# Table of effective electron mass and effective hole mass for single layers

Table 1 lists the effective electron mass and effective hole mass of 8 single layers. I calculated all values with PBE in PySCF.

```json
[
  {"crystal": "BiSb3S6", "electron mass (mₑ)": 0.21, "hole mass (mₑ)": 1.430},
  {"crystal": "LaYGeI2", "electron mass (mₑ)": 0.22, "hole mass (mₑ)": 0.457},
  {"crystal": "GePb3TeSe2S", "electron mass (mₑ)": 0.14, "hole mass (mₑ)": 0.238},
  {"crystal": "BiSb3Te6", "electron mass (mₑ)": 0.09, "hole mass (mₑ)": 0.474},
  {"crystal": "PbPS3", "electron mass (mₑ)": 0.72, "hole mass (mₑ)": 3.794},
  {"crystal": "Mo4Te4SeS3", "electron mass (mₑ)": 0.75, "hole mass (mₑ)": 5.290},
  {"crystal": "MoTeS", "electron mass (mₑ)": 0.69, "hole mass (mₑ)": 2.737},
  {"crystal": "SnPS3", "electron mass (mₑ)": 0.65, "hole mass (mₑ)": 2.917}
]
```

I find the largest effective electron mass for Mo4Te4SeS3 (0.75 mₑ) and the smallest effective electron mass for BiSb3Te6 (0.09 mₑ). Crystals with a larger effective hole mass tend to have a larger effective electron mass as well, although the trend is not strict. I find a departure from this tendency in BiSb3S6 and LaYGeI2. The effective hole mass is 1.430 mₑ for BiSb3S6 and 0.457 mₑ for LaYGeI2, so it is larger for BiSb3S6, yet the effective electron mass of BiSb3S6, 0.21 mₑ, is smaller than the 0.22 mₑ of LaYGeI2.